### Fermi velocity and density of states near the Fermi level in a set of crystals of three elements

The table gives calculated Fermi velocity and density of states near the Fermi level for 13 crystals of three elements. The calculations were done in the unnamed code at the r2SCAN level. The geometries were relaxed first, using LDA, and then kept fixed for these calculations.

```
crystal                mean Fermi velocity (×10⁵ m/s)  DOS within 0.2 eV of the Fermi level (states/eV per atom)
Mn2CoPd (Pmmm)                                    3.5                                                       0.75
AlCo2Mo (Heusler)                                 3.1                                                       0.56
SiPb2C (R3m)                                      7.0                                                       0.30
Cu2SeO (C2)                                       4.8                                                       0.41
Al2CoNi (P4/mmm)                                  4.0                                                       0.51
FeCo2Pt (C2/m)                                    3.4                                                       0.82
CoNiCu2 (P4mm)                                    3.9                                                       0.63
CoNiB2 (P4/mmm)                                   3.6                                                       0.45
NiSiAs (half-Heusler)                             6.3                                                       0.52
CoNiC2 (P4/mmm)                                   5.4                                                       0.49
Fe2SeO (I-4m2)                                    2.3                                                       0.64
Nb2CN (R-3m)                                      7.7                                                       0.29
SiSn2C (R3m)                                      4.0                                                       0.18
```

When we compare the density of states near the Fermi level with the Fermi velocity, we see that a higher density of states near the Fermi level usually comes with a lower Fermi velocity. NiSiAs and SiSn2C depart from this pattern. The density of states near the Fermi level is higher for NiSiAs (0.52 states/eV per atom) than for SiSn2C (0.18 states/eV per atom), yet the Fermi velocity of NiSiAs, at 6.3 ×10⁵ m/s, is higher than the 4.0 ×10⁵ m/s found for SiSn2C. Mn2CoPd compared with AlCo2Mo does not follow the tendency either. With 0.75 states/eV per atom against 0.56 states/eV per atom, Mn2CoPd has the higher density of states near the Fermi level, yet Mn2CoPd has a Fermi velocity of 3.5 ×10⁵ m/s, which is higher than the 3.1 ×10⁵ m/s we got for AlCo2Mo. Looking at the density of states near the Fermi level, the two ends are FeCo2Pt (0.82 states/eV per atom) and SiSn2C (0.18 states/eV per atom). The 4 crystals that contain carbon have a mean density of states near the Fermi level of 0.32 states/eV per atom, compared with 0.59 states/eV per atom for the others.